Below are the volume per atom and density of 19 crystals that contain cobalt. They were calculated, not measured. The method was PW91, and the program was GPAW 26.7.0. The column of mean atomic mass was not calculated. It is derived from each formula.

| crystal | mean atomic mass (u) | volume per atom (Å³) | density (g/cm³) |
|---|---|---|---|
| HfCo (CsCl type) | 119 | 15.834 | 12.450 |
| V2Co2SiSn (P-4m2) | 61 | 14.791 | 6.859 |
| TiAl2Co (Heusler) | 40 | 13.926 | 4.793 |
| CoNiRuSi6 (P3m1) | 43 | 13.870 | 5.151 |
| CoPt (CsCl type) | 127 | 13.750 | 15.338 |
| VCoSi (half-Heusler) | 46 | 13.316 | 5.735 |
| TiCo (CsCl type) | 53 | 13.240 | 6.697 |
| Al2CoRu (Heusler) | 53 | 12.684 | 7.003 |
| CoGe (CsCl type) | 66 | 12.594 | 8.673 |
| Al3Co2Rh (P-3m1) | 50 | 12.362 | 6.755 |
| TaNbCo6 (P-6m2) | 78 | 12.023 | 10.833 |
| TiTaCo6 (P-6m2) | 73 | 11.802 | 10.243 |
| Al2FeCo (Heusler) | 42 | 11.736 | 5.969 |
| AlCo (CsCl type) | 43 | 11.639 | 6.128 |
| FeCo (CsCl type) | 57 | 11.556 | 8.246 |
| Co7Si4 (P-6m2) | 48 | 11.447 | 6.922 |
| FeCo3 (Cu3Au type) | 58 | 11.191 | 8.630 |
| CoSi (P2_13) | 44 | 10.968 | 6.587 |
| CoSi (CsCl type) | 44 | 10.922 | 6.615 |

The table shows a tendency. A higher mean atomic mass usually comes with a higher density. TiCo does not fit this pattern when set beside Co7Si4. Its mean atomic mass is higher, 53 u against 48 u. Its density is lower, 6.697 g/cm³ against 6.922 g/cm³. TiCo has the heavier atoms of the two. It is nevertheless the less dense one. Its atoms take up more room: 13.240 Å³ against 11.447 Å³ for Co7Si4. Density is mean atomic mass over volume per atom. The larger volume therefore explains the difference.